Calculated band gaps of crystals that contain bismuth

Here we compare 7 crystals that contain bismuth in terms of their band gaps. The values were computed with PBE+D3, using Quantum ESPRESSO 7.5. These calculations start from structures previously relaxed with PBE. The mean atomic mass is included for reference. It comes from the formula, not from the calculations. As a rule, the band gaps from PBE+D3 fall below those found in measurements.

| crystal | structure | mean atomic mass (u) | band gap (eV) |
|---|---|---|---|
| LaAl2BiO6 | P4_2/mcm | 49.8 | 2.813 |
| CsBiF6 | R-3 | 57.0 | 2.917 |
| B4BiSbAs2 | P-42m | 65.5 | 0.595 |
| Cu3BiS3 | P2_12_12_1 | 70.8 | 0.629 |
| Ca3Ag3BiP2 | P-6 | 79.4 | 0.000 |
| AlIn4BiP4 | Cm | 81.9 | 0.000 |
| AlGaBiP | P1 | 84.2 | 0.000 |

As a rule, crystals with a higher mean atomic mass tend to have a smaller band gap, though the tendency is not strict. One exception is CsBiF6: its mean atomic mass of 57.0 u is higher than that of LaAl2BiO6 (49.8 u), but its band gap, 2.917 eV, is larger than the 2.813 eV of LaAl2BiO6. The 3 crystals that contain phosphorus have a mean band gap of 0.000 eV, the others one of 1.738 eV.